## Calculated formation energy and Young's modulus for a set of crystals of space group Cm that contain sulfur

UPET calculations with PET-MAD-S 1.6+D3(BJ) give the formation energy and Young's modulus of the 18 crystals of space group Cm that contain sulfur listed here.

```
crystal       formation energy (eV/atom)  Young's modulus (GPa)
In4TeSeS2                          -0.65                     35
Hg4Se3S                            -0.25                     27
Zn4TeSeS2                          -0.85                     80
GeSn2Se4S2                         -0.38                     49
ZrSnSe3S                           -1.05                     48
Bi3SbTe3SeS2                       -0.31                     40
Hf2SeS3                            -1.81                     58
TiMo3Se2S6                         -1.07                     67
Bi4Te3S3                           -0.37                     46
In4TeSe2S                          -0.62                     38
Bi4Te3SeS2                         -0.41                     50
Ga2In4Se5S                         -0.68                     44
Mo3Se2S4                           -0.96                     82
Hf2Se3S                            -1.63                     54
TiSn3Se2S6                         -0.78                     70
Sb4Te2Se3S                         -0.22                     44
Sb6Te4Se4S                         -0.24                     46
Ga5InS6                            -0.82                     53
```

The formation energy ranges from -1.81 eV/atom for Hf2SeS3 to -0.22 eV/atom for Sb4Te2Se3S. Crystals with a higher Young's modulus mostly have a lower formation energy. The trend does not hold for Sb6Te4Se4S and In4TeSeS2: with a higher Young's modulus (46 GPa against 35 GPa), Sb6Te4Se4S has a higher formation energy (-0.24 eV/atom against -0.65 eV/atom). The trend also fails for Zn4TeSeS2 versus Hf2Se3S, where the higher Young's modulus of Zn4TeSeS2 (80 GPa vs. 54 GPa) is accompanied by a higher formation energy (-0.85 eV/atom vs. -1.63 eV/atom).